### Crystals that contain nitrogen and their effective hole mass, effective electron mass, minimum direct gap and density

The table contains 9 crystals that contain nitrogen. For each crystal it shows the effective hole mass, effective electron mass, minimum direct gap and density, calculated with PBEsol in VASP.

| crystal | hole mass (mₑ) | electron mass (mₑ) | minimum direct gap (eV) | density (g/cm³) |
|---|---|---|---|---|
| Ga5InN6 (P31m) | 0.4 | 0.140 | 1.37 | 6.3 |
| Mg3Zn3W2N8 (Pm) | 1.4 | 0.992 | 3.15 | 6.2 |
| AlGaIn2N4 (P-42m) | 0.3 | 0.111 | 0.77 | 6.1 |
| YSc2Ga3N6 (Pm) | 0.6 | 0.342 | 1.16 | 6.0 |
| YSc2GaN4 (P1) | 0.4 | 0.313 | 0.65 | 5.3 |
| GaAlN2 (Pca2_1) | 0.6 | 0.250 | 2.99 | 4.7 |
| Sc6AlInN8 (P-42m) | 3.0 | 0.376 | 2.16 | 3.9 |
| CdCN2 (I-42d) | 1.7 | 0.834 | 2.86 | 3.8 |
| Ca6AsPN2 (P4/mmm) | 0.2 | 0.253 | 0.65 | 3.0 |

Of all crystals in the table, Ga5InN6 has the highest density and Ca6AsPN2 the lowest. Knowing the density of a crystal in this table does not tell us much about its effective electron mass. The mean density is 5.7 g/cm³ for the 5 crystals that contain gallium and 4.2 g/cm³ for the crystals that do not.